## Density of states near the Fermi level and net spin moment per atom of films that contain manganese

This table lists the density of states near the Fermi level and net spin moment per atom of 7 films that contain manganese, which I calculated with PBEsol in CP2K 2026.2. All structures come from an earlier relaxation with PBE, and I used them as they were.

| crystal | crystal structure | film | DOS within 0.2 eV of the Fermi level (states/eV per atom) | net moment per atom (μB) |
|---|---|---|---|---|
| TaMnSi4(100) | C2/m | 7.8 Å | 0.6 | 0.2 |
| Mn2WB4(010) | Immm | 7.7 Å | 0.5 | 0.6 |
| MnFeO2(001) | I4_1/amd | 4.5 Å | 0.5 | 2.2 |
| MnCrTe2(11-20) | R3m | 4.4 Å | 0.6 | 2.2 |
| Mn2ZnNi(110) | P4/mmm | 4.1 Å | 0.6 | 2.1 |
| MnGa(110) | P4/mmm | 13.4 Å | 0.6 | 1.4 |
| MnPt3(111) | Cu3Au type | 11.3 Å | 0.9 | 1.1 |

In this table I see no clear relation between the density of states near the Fermi level and the net spin moment per atom.